**Films that contain gold: mean nearest-neighbour distance and surface energy**

We tabulate the mean nearest-neighbour distance and surface energy for 12 films that contain gold. Every entry was calculated. The method is PET-MAD-S 1.6, and the program is UPET.

```
crystal,crystal structure,film,mean nearest-neighbour distance (Å),surface energy (J/m²)
Zr2Hf2CuAu(100),C2/m,22.5 Å,2.8547,2.480
Cu5Au(001),P2/m,12.8 Å,2.5410,1.682
Nb3Au2(001),I4/mmm,7.6 Å,2.8347,1.510
BeAu(001),P2_13,4.7 Å,2.3189,1.107
Au3Pd(100),C2/m,14.1 Å,2.8472,1.091
AgAu3(100),I4/mmm,6.1 Å,2.8630,1.040
CdAu(11-20),WC type,7.6 Å,2.7879,0.747
Na2Au3(100),Immm,7.1 Å,2.8161,0.686
InAu2Bi(11-20),P-6m2,8.8 Å,2.8430,0.623
In4CuAu(100),I422,10.2 Å,2.7454,0.583
AuSn(110),CsCl type,9.9 Å,2.9098,0.408
AuSn4(100),Ccce,6.6 Å,2.7196,0.343
```

Zr2Hf2CuAu(100) has the highest surface energy in the table, at 2.480 J/m². AuSn4(100) has the lowest, at 0.343 J/m². The surface energy and the mean nearest-neighbour distance seem unrelated in this set.

BeAu(001) has a surface energy of 1.107 J/m², and Au3Pd(100) one of 1.091 J/m². These are nearly equal. The mean nearest-neighbour distance is 2.3189 Å for BeAu(001) but 2.8472 Å for Au3Pd(100). Split the table by whether the crystals contain copper. The 3 that do have a mean surface energy of 1.582 J/m². The rest have 0.839 J/m².